For 7 crystals of the Cu3Au type that contain lead, linear thermal expansion coefficient at 300 K and lattice parameter a were computed with PET-OMAD-S, using UPET, and are collected below.

\begin{tabular}{lrr}
\hline
crystal & linear thermal expansion at 300 K (×10⁻⁶/K) & a (Å) \\
\hline
Pt3Pb & 14 & 4.069 \\
SnPb3 & 31 & 4.883 \\
Pd3Pb & 16 & 4.040 \\
YPb3 & 21 & 4.809 \\
NaPb3 & 31 & 4.854 \\
Ni3Pb & 12 & 3.754 \\
CaPb3 & 24 & 4.863 \\
\hline
\end{tabular}

The series Ni3Pb 12 ×10⁻⁶/K, Pd3Pb 16 ×10⁻⁶/K, Pt3Pb 14 ×10⁻⁶/K changes one element down a group, but the linear thermal expansion coefficient at 300 K does not move in one direction throughout. On the whole, lattice parameter a and linear thermal expansion coefficient at 300 K rise together. Where the lattice parameter a is larger, the linear thermal expansion coefficient at 300 K is mostly larger too. An exception is Pt3Pb against Pd3Pb. Its lattice parameter a is larger (4.069 Å against 4.040 Å), yet its linear thermal expansion coefficient at 300 K is smaller (14 ×10⁻⁶/K against 16 ×10⁻⁶/K). The lattice parameter a of YPb3 is 4.809 Å, close to the 4.854 Å of NaPb3, yet the linear thermal expansion coefficient at 300 K is 21 ×10⁻⁶/K for one and 31 ×10⁻⁶/K for the other.